Formation energy and mean nearest-neighbour distance of crystals of space group P3m1: calculated values

Below are 9 crystals of space group P3m1. Their formation energy and mean nearest-neighbour distance were computed at the SevenNet-0 level with SevenNet. The mean atomic masses require no calculation. They are taken from the formulas.

```
crystal,formation energy (eV/atom),mean nearest-neighbour distance (Å),mean atomic mass (u)
GaSb2As3,-0.0420,2.61,89.67
SiGe6Sn,0.0260,2.49,72.82
Hf2SiPbO8,-2.4564,1.82,60.02
Fe8ReW3,-0.1555,2.44,98.71
GdLuO3,-3.5452,2.26,76.04
Si3SnO8,-2.3833,1.64,27.58
Mg2SeS,-1.3245,2.51,39.91
Al2InSb2As,-0.2025,2.66,81.20
YTlAgAuO4,-1.3867,2.13,82.77
```

For SiGe6Sn the formation energy is 0.0260 eV/atom, the highest value in the table. For GdLuO3 it is -3.5452 eV/atom, the lowest value. A tendency appears when we sort by the formation energy. As the formation energy becomes higher, the mean nearest-neighbour distance mostly becomes larger. SiGe6Sn and Al2InSb2As run against this tendency. Although SiGe6Sn has the higher formation energy (0.0260 eV/atom, compared with -0.2025 eV/atom for Al2InSb2As), its mean nearest-neighbour distance of 2.49 Å is smaller than the 2.66 Å of Al2InSb2As. We now average the formation energy over two groups. For the 4 crystals that contain oxygen, the mean is -2.4429 eV/atom. For all others it is -0.3397 eV/atom.